**Fermi velocity, formation energy and density of crystals that contain ruthenium**

For 9 crystals that contain ruthenium, Fermi velocity, formation energy and density were calculated with PBE, using VASP. The results are collected below.

| crystal | structure | mean Fermi velocity (×10⁵ m/s) | formation energy (eV/atom) | density (g/cm³) |
|---|---|---|---|---|
| TiCoCuRu | P4mm | 2.190 | -0.139 | 8.6 |
| NiCu2Ru | Pmm2 | 2.264 | 0.163 | 9.7 |
| TiAlAgRu | F-43m | 3.652 | -0.322 | 7.7 |
| Ti2RhRu | P4/mmm | 3.663 | -0.724 | 8.4 |
| CuRu2 | P4/mmm | 3.729 | 1.071 | 9.5 |
| RuSi | P4/nmm | 3.805 | -0.473 | 8.0 |
| TaAl2Ru | I4/mmm | 4.186 | -0.196 | 9.0 |
| HfRuSb | half-Heusler | 4.218 | 0.156 | 10.4 |
| RuMo | P4/mmm | 5.795 | 0.063 | 11.0 |

For most crystals, the higher the density, the higher the formation energy. RuMo and CuRu2 go against this. RuMo has the higher density (11.0 g/cm³ against 9.5 g/cm³), yet its formation energy, 0.063 eV/atom, is lower than that of CuRu2, 1.071 eV/atom. Averaged over the 3 crystals that contain copper, the formation energy is 0.365 eV/atom. For the remaining crystals it is -0.249 eV/atom.